The table lists the formation energies of 13 crystals of four elements, calculated with PBE in Quantum ESPRESSO. The column of mean atomic mass is derived from the formula alone.

```
crystal	structure	mean atomic mass (u)	formation energy (eV/atom)
Sr2MnRePb4	I-4m2	156	0.160
TaAg3Te2S2	Cmm2	103	-0.377
Ta2PN2Cl	Pc	76	-0.710
VW4Si9Ge	I4mm	74	-0.308
NiRuSiGe	P2_1	65	-0.414
Mg2TiGeSe6	R3	64	-0.783
Ca2Ir2S5O	Amm2	64	-1.028
Ti4Pd3PtSi8	Pm	58	-0.527
ZrTaAlC3	C2/c	56	-0.351
Ca4Zr4S11O	P1	45	-1.872
AlGaWO6	P-42_1m	42	-2.232
ZrMnB2O6	R-3	26	-2.514
LiFePO4	I-4	23	-1.900
```

A higher formation energy mostly goes with a higher mean atomic mass. Compared with Ta2PN2Cl, ZrTaAlC3 has a higher formation energy, -0.351 eV/atom against -0.710 eV/atom, and nevertheless a lower mean atomic mass, 56 u against 76 u.